# Table of elastic constant C11 and shear modulus for crystals that contain oxygen

Values of elastic constant C11 and shear modulus are given for 11 crystals that contain oxygen. All were calculated with SevenNet-0+D3(BJ) in SevenNet.

```
crystal,structure,C11 (GPa),shear modulus (GPa)
NaCeTi2O6,Fm-3m,347.35,93.34
BaTaNO2,P4mm,340.63,92.61
ZrHfSiGeO8,I-4,389.73,91.86
YScAl2O6,P-3m1,264.38,86.68
Y4Zr3HfO14,R-3m,275.05,83.81
LiNbO3,R3c,171.39,50.45
La2YAlO6,R-3,248.84,49.12
HfZn2O4,spinel,197.99,42.28
TiSiO4,R-3m,149.37,28.42
Lu4P2O3,P-6m2,156.69,27.61
TiSiO4,F-43m,139.62,23.83
```

Across the table, the shear modulus ranges from 23.83 GPa for TiSiO4 (F-43m) to 93.34 GPa for NaCeTi2O6. Crystals with a higher shear modulus tend to have a higher elastic constant C11. An exception is NaCeTi2O6: its shear modulus is higher than that of ZrHfSiGeO8 (93.34 GPa against 91.86 GPa), but its elastic constant C11 is lower (347.35 GPa against 389.73 GPa).